**Electron affinity, ionisation energy and band gap, computed for films with (001) faces**

Below you'll find the electron affinity, ionisation energy and band gap of 12 films with (001) faces. Everything was calculated in VASP at the HSE06 level. The atomic positions and cells were relaxed with r2SCAN first.

| crystal | crystal structure | film | electron affinity (eV) | ionisation energy (eV) | band gap (eV) |
|---|---|---|---|---|---|
| PbSe(001) | rock salt | 6.2 Å | 2.9 | 4.85 | 1.95 |
| ScNbO4(001) | P2/c | 7.6 Å | 3.2 | 7.50 | 4.27 |
| In2AsP(001) | P2_13 | 3.7 Å | 3.4 | 5.84 | 2.49 |
| SiSn(001) | Pmma | 6.1 Å, H-capped | 3.6 | 5.41 | 1.78 |
| Ta2CoO6(001) | P4_2/mnm | 9.0 Å | 3.9 | 7.40 | 3.51 |
| KTcO4(001) | I4_1/a | 12.6 Å | 4.0 | 8.73 | 4.78 |
| CaC2(001) | I4/mmm | 15.8 Å | 4.2 | 7.03 | 2.88 |
| TiGeO4(001) | P2_1/c | 7.4 Å | 4.2 | 7.75 | 3.54 |
| Rb2CuBr2Cl2(001) | Cmce | 7.1 Å | 4.7 | 7.23 | 2.52 |
| CdO(001) | rock salt | 14.1 Å | 4.8 | 5.71 | 0.95 |
| Cd3Se2S(001) | Immm | 17.7 Å | 5.2 | 5.39 | 0.23 |
| GeO2(001) | P4_12_12 | 10.8 Å | 5.2 | 9.18 | 3.94 |

- Of all the crystals listed, KTcO4(001) comes out with the largest band gap, 4.78 eV, while Cd3Se2S(001) has the smallest, 0.23 eV.
- There's a general trend here: the larger the band gap, the higher the ionisation energy, more or less.
- It doesn't hold for PbSe(001) compared with CdO(001). Its band gap is larger (1.95 eV against 0.95 eV), yet its ionisation energy, at 4.85 eV, is lower than that of CdO(001), at 5.71 eV.
- The 6 crystals that contain oxygen have a mean band gap of 3.50 eV, the rest 1.98 eV.